The table lists work function, density of states near the Fermi level and surface energy for 13 films with (0001) faces, all calculated with PBE in VASP 6.6.1.

<table>
<tr><th>crystal</th><th>crystal structure</th><th>film</th><th>work function (eV)</th><th>DOS within 0.2 eV of the Fermi level (states/eV per atom)</th><th>surface energy (J/m²)</th></tr>
<tr><td>Mg3Au(0001)</td><td>P6_3/mmc</td><td>4.3 Å</td><td>2.96</td><td>0.373</td><td>0.817</td></tr>
<tr><td>Sc(0001)</td><td>hcp</td><td>10.3 Å</td><td>3.45</td><td>2.737</td><td>1.264</td></tr>
<tr><td>Pb(0001)</td><td>hcp</td><td>14.9 Å</td><td>3.77</td><td>0.703</td><td>0.322</td></tr>
<tr><td>Zn(0001)</td><td>hcp</td><td>12.3 Å</td><td>3.97</td><td>0.170</td><td>0.322</td></tr>
<tr><td>MgAl2(0001)</td><td>CdI2 type</td><td>21.5 Å</td><td>4.03</td><td>0.430</td><td>0.925</td></tr>
<tr><td>In3Ni2(0001)</td><td>P-3m1</td><td>5.4 Å</td><td>4.28</td><td>0.713</td><td>0.910</td></tr>
<tr><td>Al3Cu2(0001)</td><td>P-3m1</td><td>15.2 Å</td><td>4.29</td><td>0.334</td><td>1.146</td></tr>
<tr><td>Hf(0001)</td><td>hcp</td><td>12.6 Å</td><td>4.39</td><td>1.142</td><td>1.720</td></tr>
<tr><td>Zr3N2(0001)</td><td>R-3c</td><td>10.5 Å</td><td>4.41</td><td>0.750</td><td>2.358</td></tr>
<tr><td>AlCo2Si2(0001)</td><td>P-3m1</td><td>9.3 Å</td><td>4.84</td><td>0.277</td><td>1.605</td></tr>
<tr><td>TiPd3(0001)</td><td>P6_3/mmc</td><td>4.5 Å</td><td>4.96</td><td>0.949</td><td>1.537</td></tr>
<tr><td>Co3Ir(0001)</td><td>P6_3/mmc</td><td>6.2 Å</td><td>5.09</td><td>1.263</td><td>2.131</td></tr>
<tr><td>NiRe3(0001)</td><td>P6_3/mmc</td><td>8.7 Å</td><td>5.32</td><td>0.622</td><td>2.778</td></tr>
</table>

NiRe3(0001) shows the largest work function here (5.32 eV), Mg3Au(0001) the smallest (2.96 eV). A tendency is clear: where the surface energy is higher, the work function is mostly larger too. Against the trend, the work function of Sc(0001) (3.45 eV) is smaller than that of In3Ni2(0001) (4.28 eV), even though the surface energy of Sc(0001) is higher, 1.264 J/m² against 0.910 J/m².